# Results for crystals of three elements: density and volume per atom

For 13 crystals of three elements, the density and volume per atom were calculated with PET-OMat-S using UPET, and the results are collected in the table below. The mean atomic mass is derived from the formula alone and is included for reference.

| crystal | structure | mean atomic mass (u) | density (g/cm³) | volume per atom (Å³) |
|---|---|---|---|---|
| LuPtSn | P-62m | 162.92 | 12.75 | 21.2 |
| NbWMo | I4mm | 124.23 | 12.37 | 16.7 |
| Hf8AlGe3 | P422 | 139.40 | 11.80 | 19.6 |
| ScHf2V | Pmm2 | 113.22 | 9.11 | 20.6 |
| CrWB4 | P-6m2 | 46.51 | 9.01 | 8.6 |
| EuCoGe3 | I4mm | 85.76 | 7.64 | 18.6 |
| Ta3VO10 | Pm | 53.84 | 6.54 | 13.7 |
| YCrO3 | cubic perovskite | 37.78 | 5.50 | 11.4 |
| In2PN | Cm | 68.66 | 5.49 | 20.8 |
| GeSnSe2 | Cmc2_1 | 87.32 | 5.48 | 26.5 |
| Ti8CN7 | Cmmm | 30.81 | 5.28 | 9.7 |
| SrGa2Te4 | Cccm | 105.35 | 5.10 | 34.3 |
| NaYO2 | R-3m | 35.97 | 4.22 | 14.1 |

Of the crystals listed, LuPtSn has the highest density (12.75 g/cm³) and NaYO2 the lowest (4.22 g/cm³). On the whole, the density tends to rise with the mean atomic mass.

The tendency does not hold for SrGa2Te4 and CrWB4. The mean atomic mass is 105.35 u for SrGa2Te4 and 46.51 u for CrWB4, while the density is 5.10 g/cm³ and 9.01 g/cm³ respectively, so the density of SrGa2Te4 is lower. The heavier atoms of SrGa2Te4 are outweighed by the space they occupy: the volume per atom is 34.3 Å³ for SrGa2Te4 and 8.6 Å³ for CrWB4. This is why SrGa2Te4 is less dense than CrWB4. For the 3 entries that contain oxygen, the mean density comes to 5.42 g/cm³. For all other entries it is 8.40 g/cm³.